A comparison of crystals that contain copper by shear modulus and volume per atom

The table below lists the shear modulus and volume per atom of 12 crystals that contain copper, all of which I calculated with PBEsol in the unnamed code.

| crystal | structure | shear modulus (GPa) | volume per atom (Å³) |
|---|---|---|---|
| Ba2Cu3O5 | Cmmm | 47.0 | 14.62 |
| CuAg3 | I4/mmm | 33.1 | 15.40 |
| Ga3CuP2S2 | P-4m2 | 43.9 | 19.20 |
| ScAlCuAgS4 | I-4 | 14.1 | 20.37 |
| Al6Cu3Ir | P3m1 | 81.1 | 14.85 |
| CuAuPd2 | P3m1 | 54.5 | 14.51 |
| ZrCuN2 | P3m1 | 70.9 | 11.67 |
| Al2CuAuS4 | I-4 | 22.9 | 19.18 |
| AlCuAg2 | P3m1 | 37.8 | 15.08 |
| LiCuO2 | R-3m | 70.7 | 8.54 |
| CoCu2 | I4/mmm | 66.4 | 11.03 |
| KNaY4Cu2S8 | Amm2 | 32.9 | 21.43 |

- At the top of the range for volume per atom is KNaY4Cu2S8 with 21.43 Å³, and at the bottom is LiCuO2 with 8.54 Å³.
- The volume per atom and the shear modulus mostly move in opposite directions: when the volume per atom is larger, the shear modulus is usually lower.
- For Al6Cu3Ir and CoCu2, the relation is reversed. The volume per atom of Al6Cu3Ir is larger (14.85 Å³ against 11.03 Å³), but its shear modulus is higher (81.1 GPa against 66.4 GPa).
- The comparison of Ga3CuP2S2 with CuAg3 breaks the tendency too: Ga3CuP2S2 has a larger volume per atom, 19.20 Å³ rather than 15.40 Å³, but a shear modulus that is higher, 43.9 GPa rather than 33.1 GPa.
- Although the volume per atom of Ba2Cu3O5 (14.62 Å³) hardly differs from that of Al6Cu3Ir (14.85 Å³), the shear modulus is 47.0 GPa in one case and 81.1 GPa in the other.
- I split the table into the 4 crystals that contain sulfur and the rest. The first group has a mean volume per atom of 20.05 Å³, the second one of 13.21 Å³.